Calculations with vdW-DF-cx in SIESTA 5.4.2 supplied the band gaps of the 6 crystals of 5 elements shown in the table. The geometries used here come from an earlier relaxation with LDA. Unlike the other columns, the mean atomic mass derives from the formula rather than from the calculations.

| crystal | band gap (eV) | mean atomic mass (u) |
|---|---|---|
| LaYTaNbO8 (C2) | 3.737 | 52.47 |
| NaLiTaNbO6 (R3) | 3.155 | 39.98 |
| KLiTaNbO6 (R3) | 2.725 | 41.59 |
| AlGa3AsPN2 (Cm) | 0.000 | 46.26 |
| LiTaNbAgO6 (R3) | 1.961 | 48.47 |
| MnZn6Be6FeCo2 (I-42m) | 0.000 | 42.19 |

In these crystals, the band gap and the mean atomic mass do not appear to be related in any clear way. The 3 crystals that contain lithium have a mean band gap of 2.614 eV. For the others, the mean is 1.246 eV.